## Computed band gap and net spin moment per atom for a set of crystals that contain caesium

Each of the 6 crystals that contain caesium in the table has its band gap and net spin moment per atom from a calculation with SCAN, run in VASP 6.6.1. All calculations start from structures that had been relaxed with PBEsol.

| crystal | structure | band gap (eV) | net moment per atom (μB) |
|---|---|---|---|
| Cs2CrCl4 | I4/mmm | 0.0 | 0.6 |
| CsVO2 | P4/mmm | 0.0 | 0.7 |
| CsMn2P2 | I4/mmm | 0.0 | 0.8 |
| Cs2Cu2Br3Cl3 | Cm | 0.6 | 0.2 |
| CsVBr3 | P6_3/mmc | 1.6 | 0.6 |
| CsMnF3 | cubic perovskite | 4.4 | 0.0 |

Crystals with a larger band gap mostly have a smaller net spin moment per atom. CsVBr3 and Cs2Cu2Br3Cl3 go against the tendency. With 1.6 eV against 0.6 eV, the band gap of CsVBr3 is larger, while its net spin moment per atom, 0.6 μB, is larger than that of Cs2Cu2Br3Cl3, 0.2 μB. Of all entries, CsMn2P2 shows the largest net spin moment per atom and CsMnF3 the smallest net spin moment per atom.